### Calculated values of surface energy and mean nearest-neighbour distance across films that contain tellurium

For 10 films that contain tellurium, the table reports the surface energy and mean nearest-neighbour distance. All entries come from PET-MAD-S 1.6 calculations that we run in UPET 0.3.1.

| crystal | crystal structure | film | surface energy (J/m²) | mean nearest-neighbour distance (Å) |
|---|---|---|---|---|
| In2TeC(11-20) | R3m | 3.9 Å | 0.4 | 2.2780 |
| Zn5Te2Se3(100) | Imm2 | 8.2 Å | 0.4 | 2.4466 |
| SbAsTe2S(010) | C2/m | 8.1 Å | 0.1 | 2.4874 |
| Mg2Cd2TeSe3(11-20) | P3m1 | 11.0 Å | 0.3 | 2.5960 |
| AlAgTe2(11-20) | P3m1 | 6.6 Å | 0.2 | 2.6062 |
| Hg2TeSe(11-20) | R3m | 6.7 Å | 0.2 | 2.6811 |
| PdPtTe4(001) | P2_1/c | 10.0 Å | 0.2 | 2.7128 |
| Cd3Hg2Te5(100) | I-4m2 | 6.9 Å | 0.3 | 2.7919 |
| Sc2GeTe4(100) | I-4m2 | 14.6 Å | 0.2 | 2.8223 |
| Rb2NiTe2(010) | Immm | 16.3 Å | 0.4 | 2.9436 |

The entries do not reveal a consistent dependence of the mean nearest-neighbour distance on the surface energy. The largest mean nearest-neighbour distance belongs to Rb2NiTe2(010) (2.9436 Å) and the smallest mean nearest-neighbour distance to In2TeC(11-20) (2.2780 Å).